### Band gap and mean nearest-neighbour distance in a set of crystals of space group C2/m that contain fluorine

The table below lists the band gap and mean nearest-neighbour distance of 9 crystals of space group C2/m that contain fluorine, all calculated with PBE in VASP 6.6.1.

| crystal | band gap (eV) | mean nearest-neighbour distance (Å) |
|---|---|---|
| Li2Cu3F6 | 0.00 | 1.8759 |
| Li2Au3F6 | 0.00 | 1.9406 |
| Li2Ag3F6 | 0.00 | 2.0116 |
| Li2AgF3 | 2.11 | 2.0693 |
| Sb2AsNF | 0.19 | 2.1488 |
| Na5LiF6 | 6.31 | 2.2626 |
| Na3HF2 | 4.22 | 2.3505 |
| Cs2PdI2F4 | 0.69 | 2.4046 |
| BaSrCa4F12 | 6.81 | 2.4193 |

A similar mean nearest-neighbour distance does not mean a similar band gap: Cs2PdI2F4 has 2.4046 Å and BaSrCa4F12 has 2.4193 Å, but their band gaps are 0.69 eV and 6.81 eV. On the whole, the band gap goes up with the mean nearest-neighbour distance: where the mean nearest-neighbour distance is larger, the band gap tends to be larger too. Not every pair fits. Cs2PdI2F4 has a mean nearest-neighbour distance of 2.4046 Å and Na5LiF6 one of 2.2626 Å, so the mean nearest-neighbour distance of Cs2PdI2F4 is larger, but the band gap of Cs2PdI2F4 is smaller: 0.69 eV, compared with 6.31 eV for Na5LiF6.

The band gaps here come from PBE, which usually gives smaller values than those measured.